Calculations with EAM in LAMMPS give the surface energy and mean nearest-neighbour distance of 8 films that contain cobalt, collected in the table below.

```
crystal,crystal structure,film,surface energy (J/m²),mean nearest-neighbour distance (Å)
CoNi2Pd(010),C2/m,3.9 Å,1.98,2.4704
Co3Cu(111),Cu3Au type,4.1 Å,1.85,2.4729
CoCu2(001),I4/mmm,22.0 Å,1.47,2.5275
FeCoNi(100),I4mm,3.7 Å,2.04,2.4538
FeCo(11-20),R-3m,5.0 Å,2.02,2.4533
Fe2CoNi(110),Pmmm,8.1 Å,1.59,2.4813
CoCuAuPt(110),Pmm2,4.4 Å,1.77,2.5518
Fe3Co2Pd(100),Cmmm,6.0 Å,1.65,2.4542
```

By and large, the larger the mean nearest-neighbour distance, the lower the surface energy. Not every pair fits. With a mean nearest-neighbour distance of 2.4729 Å, Co3Cu(111) is ahead of Fe3Co2Pd(100) at 2.4542 Å, but its surface energy of 1.85 J/m² is higher than the 1.65 J/m² of Fe3Co2Pd(100). A further case is CoCuAuPt(110) set beside Fe2CoNi(110). Here the larger mean nearest-neighbour distance belongs to CoCuAuPt(110), 2.5518 Å against 2.4813 Å, yet CoCuAuPt(110) comes out with a surface energy of 1.77 J/m², which is higher than the 1.59 J/m² of Fe2CoNi(110). CoCuAuPt(110) tops the list for mean nearest-neighbour distance with 2.5518 Å, while FeCo(11-20) comes last with 2.4533 Å.